The calculated volume per atom and density of a set of crystals of two elements

Using r2SCAN in VASP, we calculated the volume per atom and density of 15 crystals of two elements, and the results are collected in the table below. The mean atomic mass in the table is not a calculated result, but follows directly from each formula.

| crystal | structure | mean atomic mass (u) | volume per atom (Å³) | density (g/cm³) |
|---|---|---|---|---|
| ScAl | Cmcm | 36 | 20.2 | 3.0 |
| MgO2 | R-3m | 19 | 9.9 | 3.1 |
| CsAl2 | cubic Laves | 62 | 29.6 | 3.5 |
| PbSe2 | P6_322 | 122 | 47.4 | 4.3 |
| MoS2 | R-3m | 53 | 18.7 | 4.7 |
| FeS2 | Pa-3 | 40 | 13.1 | 5.1 |
| PbS2 | rutile | 90 | 26.7 | 5.6 |
| InSe2 | cubic Laves | 91 | 25.2 | 6.0 |
| Cu2O | Pn-3m | 48 | 12.9 | 6.1 |
| PbSe | NiAs type | 143 | 29.9 | 8.0 |
| MoGe | rock salt | 84 | 16.8 | 8.4 |
| PbTe | CsCl type | 167 | 31.7 | 8.8 |
| TlB | zinc blende | 108 | 20.2 | 8.9 |
| HfAs3 | Pm-3n | 101 | 18.6 | 9.0 |
| AuSb | CsCl type | 159 | 22.3 | 11.9 |

A higher density tends to go with a higher mean atomic mass in this table. The comparison of Cu2O with PbSe2 goes against the trend. With 6.1 g/cm³ to 4.3 g/cm³, Cu2O has the higher density, but with 48 u to 122 u, its mean atomic mass is the lower of the two.

The volume per atom explains why PbSe2 falls behind Cu2O on density despite its heavier atoms. At 47.4 Å³ against 12.9 Å³, the extra room more than offsets the extra mass. The density spans the range from 3.0 g/cm³ for ScAl to 11.9 g/cm³ for AuSb.